Table of density of states near the Fermi level and maximum atomic spin moment, calculated with LDA in CP2K, covering 10 films that contain chromium. Before these runs the structures were relaxed with a different method, PBEsol.

| crystal | crystal structure | film | DOS within 0.2 eV of the Fermi level (states/eV per atom) | max. spin moment of an atom (μB) |
|---|---|---|---|---|
| CrTe(10-10) | NiAs type | 7.0 Å | 0.46 | 4.12 |
| Cr2SbTe(11-20) | P-6m2 | 6.0 Å | 0.57 | 3.84 |
| MnCrAs2(010) | Pmc2_1 | 18.2 Å | 0.68 | 3.26 |
| Cr2SbAs(100) | Pmn2_1 | 3.6 Å | 0.54 | 3.16 |
| CrO2(100) | P4_2/mnm | 6.6 Å | 0.41 | 2.46 |
| Cr3B2(101) | P4/mbm | 5.1 Å | 0.90 | 0.63 |
| CrMo3C2N2(11-20) | P-3m1 | 4.2 Å | 0.75 | 0.55 |
| Ti2CrN3(001) | Immm | 17.5 Å | 0.85 | 0.00 |
| Ti8Cr4C3O3(110) | – | 7 Å, Cr at the surface | 1.35 | 0.00 |
| Cr6Co(111) | – | 11 Å, Co at the surface | 1.21 | 0.00 |

Most crystals with a higher density of states near the Fermi level have a smaller maximum atomic spin moment, but the trend is not strict. Compare Cr2SbTe(11-20) with CrO2(100): Cr2SbTe(11-20) has the higher density of states near the Fermi level (0.57 states/eV per atom against 0.41 states/eV per atom) but the larger maximum atomic spin moment (3.84 μB against 2.46 μB).